# Crystals that contain lead: net spin moments per atom

Listed: 6 crystals that contain lead, with their net spin moments per atom from WC calculations in SIESTA 5.4.2. The geometries used here come from a relaxation with PBEsol. The mean atomic mass is not a calculated result. It follows from the formula.

```
crystal,structure,net moment per atom (μB),mean atomic mass (u)
FePb2TeSe2,P3m1,0.66,126.0
MnPb2TeSe2,P3m1,0.83,125.8
Y2MnCoPb2,P-4m2,0.73,117.7
ZnCoPb2S4,P4/mmm,0.23,83.4
Ru2SnPb3O9,P4/mmm,0.22,72.4
SrFePbBiO6,F-43m,0.29,65.6
```

In most cases, the crystal with the larger net spin moment per atom also has the higher mean atomic mass. This does not hold for MnPb2TeSe2 and FePb2TeSe2. The net spin moment per atom of MnPb2TeSe2, 0.83 μB, exceeds the 0.66 μB of FePb2TeSe2, but the mean atomic mass of MnPb2TeSe2 is lower: 125.8 u against 126.0 u. Of all entries, MnPb2TeSe2 has the largest net spin moment per atom and Ru2SnPb3O9 the smallest: 0.83 μB and 0.22 μB.